**The density and volume per atom of crystals that contain oxygen**

For this part of the work we calculated the density and volume per atom of 13 crystals that contain oxygen, using PBEsol+U as implemented in ABINIT 10.8.3, and the results are collected in the table below. The mean atomic mass in the table is not a result of the calculations but follows directly from the formula.

```
crystal	density (g/cm³)	volume per atom (Å³)	mean atomic mass (u)
HfO2 (P4_2/nmc)	10.8	10.8	70.16
HfPbO3 (cubic perovskite)	10.4	13.9	86.74
PbTiO3 (cubic perovskite)	8.2	12.2	60.61
SnO2 (P4_2/nmc)	7.3	11.4	50.24
BaSnO3 (cubic perovskite)	7.2	14.1	60.81
SnO2 (rutile)	6.9	12.1	50.24
BaZrO3 (cubic perovskite)	6.3	14.7	55.31
ZrO2 (P4_2/nmc)	6.2	11.1	41.07
BaTiO3 (cubic perovskite)	6.1	12.8	46.64
BaSrTi2O6 (Fm-3m)	5.6	12.4	41.67
ZrTiO4 (I4_1md)	4.8	11.6	33.85
TiO2 (P4_2/nmc)	4.5	9.7	26.62
TiO2 (rutile)	4.2	10.5	26.62
```

The density ranges from 4.2 g/cm³ for TiO2 (rutile) up to 10.8 g/cm³ for HfO2. Looking across the table, the density and the mean atomic mass mostly move together, so that a higher density usually comes with a higher mean atomic mass. This tendency does not hold everywhere. SnO2 (P4_2/nmc) has a higher density than BaZrO3 (7.3 g/cm³ against 6.3 g/cm³), yet its mean atomic mass of 50.24 u is lower than the 55.31 u of BaZrO3. Density is the mean atomic mass divided by the volume per atom, so BaZrO3 can have heavier atoms than SnO2 (P4_2/nmc) and still be less dense if they occupy enough space. This is the case here, with a volume per atom of 14.7 Å³ for BaZrO3 compared with 11.4 Å³ for SnO2 (P4_2/nmc). Along TiO2 (P4_2/nmc) 4.5 g/cm³, ZrO2 6.2 g/cm³, HfO2 10.8 g/cm³, where only one element is replaced by the next one down its group, each step brings a rise in the density.